**Films with (100) faces: electron affinity, band gap and surface energy relative to the bulk and H2**

The following table presents calculated values of the electron affinity, band gap and surface energy relative to the bulk and H2 for 6 films with (100) faces. The calculations were performed in CP2K 2026.2 with LDA.

```
crystal     crystal structure              film  electron affinity (eV)  band gap (eV)  surface energy against bulk and H2 (J/m²)
SiGe(100)                Iba2  10.2 Å, H-capped                     3.7            0.2                                      0.030
GeSn(100)                Pmma   8.6 Å, H-capped                     3.5            0.8                                      0.183
Si3Sn(100)               Pmma   4.0 Å, H-capped                     3.4            1.4                                      0.009
SiGe4(100)               C2/m  11.4 Å, H-capped                     3.4            1.0                                      0.175
Si3Ge(100)               Fmm2   5.8 Å, H-capped                     3.3            1.7                                      0.061
SiGe5(100)              I-4m2   8.0 Å, H-capped                     3.0            1.2                                      0.145
```

A tendency can be observed for the electron affinity to be smaller in crystals whose band gap is larger, though not without exceptions. Si3Sn(100) departs from this tendency: its band gap is larger than that of SiGe5(100) (1.4 eV against 1.2 eV), yet its electron affinity is larger (3.4 eV against 3.0 eV). Among these crystals, the band gap is largest for Si3Ge(100) (1.7 eV) and smallest for SiGe(100) (0.2 eV).